Minimum direct gap, mean nearest-neighbour distance and density of crystals of two elements

10 crystals of two elements with their minimum direct gap, mean nearest-neighbour distance and density, calculated with rVV10 in the unnamed code. The mean atomic mass is not calculated but taken from the formula.

| crystal | structure | mean atomic mass (u) | minimum direct gap (eV) | mean nearest-neighbour distance (Å) | density (g/cm³) |
|---|---|---|---|---|---|
| PbS | P4/nmm | 120 | 0.9 | 2.8899 | 7.4 |
| MgO | wurtzite | 20 | 3.3 | 1.9885 | 2.8 |
| InS | P-6m2 | 73 | 0.4 | 2.5666 | 4.5 |
| PbBr2 | CdI2 type | 122 | 2.2 | 3.0834 | 5.7 |
| CaO | rock salt | 28 | 4.0 | 2.4132 | 3.3 |
| SnS | Cmcm | 75 | 0.7 | 2.6252 | 4.9 |
| MoSe2 | P-6m2 | 85 | 1.3 | 2.5688 | 6.4 |
| CI4 | C2/c | 104 | 0.8 | 2.2124 | 4.6 |
| SiO2 | fluorite | 20 | 2.0 | 1.9936 | 4.1 |
| TiO2 | Fd-3m | 27 | 3.2 | 1.8229 | 1.8 |

Mean nearest-neighbour distance and density tend to rise together in this table. An exception is InS: its mean nearest-neighbour distance is larger than that of CI4 (2.5666 Å against 2.2124 Å), yet its density is lower (4.5 g/cm³ against 4.6 g/cm³).